**Calculation of density of states near the Fermi level and Fermi velocity for crystals of the Cu3Au type**

The density of states near the Fermi level and Fermi velocity of 11 crystals of the Cu3Au type have been calculated with WC, using FLEUR MaX-R8.1. The results are collected in the following table. Prior to these calculations, all structures were relaxed with r2SCAN. It should be kept in mind that the mean atomic mass is given by the formula alone.

| crystal | DOS within 0.2 eV of the Fermi level (states/eV per atom) | mean Fermi velocity (×10⁵ m/s) | mean atomic mass (u) |
|---|---|---|---|
| NbAg3 | 2.16 | 1.8 | 104 |
| TaAg3 | 1.83 | 2.2 | 126 |
| V3Ag | 1.69 | 2.4 | 65 |
| Co3Pt | 1.22 | 3.2 | 93 |
| VAg3 | 0.71 | 3.6 | 94 |
| Ta3Rh | 1.15 | 3.7 | 161 |
| HgPt3 | 1.01 | 3.8 | 196 |
| YPd3 | 0.54 | 4.2 | 102 |
| PtRu3 | 1.02 | 6.0 | 125 |
| TaIr3 | 0.37 | 6.1 | 189 |
| In3Cu | 0.44 | 12.9 | 102 |

Crystals with a higher Fermi velocity tend to have a lower density of states near the Fermi level. Against the trend, a higher Fermi velocity is found for PtRu3 than for VAg3 (6.0 ×10⁵ m/s and 3.6 ×10⁵ m/s), whereas the density of states near the Fermi level of PtRu3 is higher: 1.02 states/eV per atom, compared with 0.71 states/eV per atom. When one element is replaced by heavier members of its group, the density of states near the Fermi level varies without a consistent direction: VAg3 0.71 states/eV per atom, NbAg3 2.16 states/eV per atom, TaAg3 1.83 states/eV per atom.